# Crystals that contain phosphorus, densities of states near the Fermi level from calculation

For 10 crystals that contain phosphorus, densities of states near the Fermi level were computed at the RPBE level using VASP 6.6.1 and are summarized in the table. Input structures were relaxed with PBEsol in a separate step. The mean atomic mass column is obtained from composition alone, not from the calculations.

```
crystal,structure,mean atomic mass (u),DOS within 0.2 eV of the Fermi level (states/eV per atom)
BaHg2P2,I4/mmm,120.1,0.35
BaSn2P2,I4/mmm,87.3,0.43
Ta2AsP,Imm2,116.9,0.13
ZrCu2P2,P-3m1,56.1,0.14
GaSbPN,Pm,59.1,0.10
VMnP2,Pmn2_1,42.0,0.74
Y2TlP3,P-6m2,79.2,0.27
Li3Cu3AsP,P3m1,39.7,0.06
HfCu2P2,P-3m1,73.5,0.12
BaGe2P2,I4/mmm,68.9,0.37
```

No correlation between density of states near the Fermi level and mean atomic mass can be identified from these values.